## Crystals that contain tin compared by maximum zone-centre phonon frequency without LO shift, transverse speed of sound and elastic constant C33

Each of the 12 crystals that contain tin in the table has its maximum zone-centre phonon frequency without LO shift, transverse speed of sound and elastic constant C33 listed, as calculated with PBEsol in VASP.

```
crystal,"max. phonon at Γ, no LO shift (cm⁻¹)",transverse speed of sound (km/s),C33 (GPa)
MgSnB2O6 (R-3),1229,4.3,189
SnPb4Se5 (I4/mmm),144,1.9,139
SiSn (P6_3mc),347,2.9,131
Si5Sn3 (P-4m2),424,3.2,107
Ge3Sn (P-4m2),255,2.6,95
Mg4GeSn (P4/mmm),304,3.1,91
BeSnSb2 (I-42d),495,2.3,81
SnPb4Te3S2 (R-3m),205,1.9,70
InSn (NiAs type),125,1.2,66
KSn2AsBr2 (P-6m2),161,1.7,62
NaSn (P4/mmm),180,2.1,59
MgSn2Br6 (P-31m),201,1.6,44
```

- In most pairs, the crystal with the higher transverse speed of sound also has the higher elastic constant C33.
- An exception appears with Mg4GeSn (transverse speed of sound 3.1 km/s, elastic constant C33 91 GPa) and SnPb4Se5 (transverse speed of sound 1.9 km/s, elastic constant C33 139 GPa): the crystal with the higher transverse speed of sound, Mg4GeSn, has the lower elastic constant C33.
- For the elastic constant C33, the two ends of the table are MgSn2Br6 at 44 GPa and MgSnB2O6 at 189 GPa.